## Ionisation energy and electron affinity for a set of sheets that contain selenium

Below, 11 sheets that contain selenium are listed together with their ionisation energy and electron affinity. All values were computed in VASP with r2SCAN+rVV10. All values refer to crystal structures that had been relaxed with r2SCAN+D3(BJ) in an earlier step.

\begin{tabular}{lrrr}
\hline
crystal & form & ionisation energy (eV) & electron affinity (eV) \\
\hline
BiSbTe2Se & single layer & 5.32 & 4.39 \\
BiSbTeSe2 & parallel, Se over Te & 5.64 & 4.74 \\
GaSe & 2 layers & 5.70 & 3.68 \\
PtSeS & 4 layers & 5.79 & 5.26 \\
ZrSe3 & single layer & 5.64 & 4.78 \\
HfTiSe2S2 & single layer & 5.88 & 5.47 \\
Hf2TiSe6 & single layer & 5.70 & 5.35 \\
HfSnSe2S2 & 2 layers & 6.44 & 6.29 \\
HfTeSe & 3 layers & 4.94 & 4.83 \\
Sb4Te5Se & single layer & 5.04 & 4.29 \\
HfSe2 & 4 layers & 5.88 & 5.04 \\
\hline
\end{tabular}

No crystal in the table exceeds the ionisation energy of HfSnSe2S2 (6.44 eV), and none falls below that of HfTeSe (4.94 eV). A larger electron affinity is, for most entries, accompanied by a higher ionisation energy. HfTeSe and GaSe run counter to this tendency. With 4.83 eV, HfTeSe has a larger electron affinity than GaSe with 3.68 eV, but a lower ionisation energy: 4.94 eV compared with 5.70 eV. Averaged over the 4 crystals that contain tellurium, the ionisation energy is 5.24 eV. For the remaining crystals the mean is 5.86 eV.